Below, 8 crystals of space group P6_3/mmc that contain carbon are listed together with their elastic constant C13 and minimum optical phonon frequency. All values were obtained from calculations with MACE-MPA-0 in MACE 0.3.16.

```
crystal	C13 (GPa)	min. optical phonon at Γ (cm⁻¹)
HfTi2C2	64.62	-44.2
Ta3RuC2	171.44	40.3
Ta3VC2	170.54	26.4
Ta4Al3C6	167.54	29.4
Zr2RuC	93.32	42.0
Ti2RuC	112.08	38.0
Hf2RuC	99.53	35.2
TaC	158.34	124.5
```

No consistent connection is found here between elastic constant C13 and minimum optical phonon frequency. Values of minimum optical phonon frequency extend from -44.2 cm⁻¹, calculated for HfTi2C2, up to 124.5 cm⁻¹, calculated for TaC. No steady trend in the minimum optical phonon frequency is seen along the series Ti2RuC 38.0 cm⁻¹, Zr2RuC 42.0 cm⁻¹, Hf2RuC 35.2 cm⁻¹, in which a single element moves down its group. A negative entry in the table of phonon frequencies is to be read as an imaginary frequency. Such a frequency indicates that the structure, in this form, is not stable.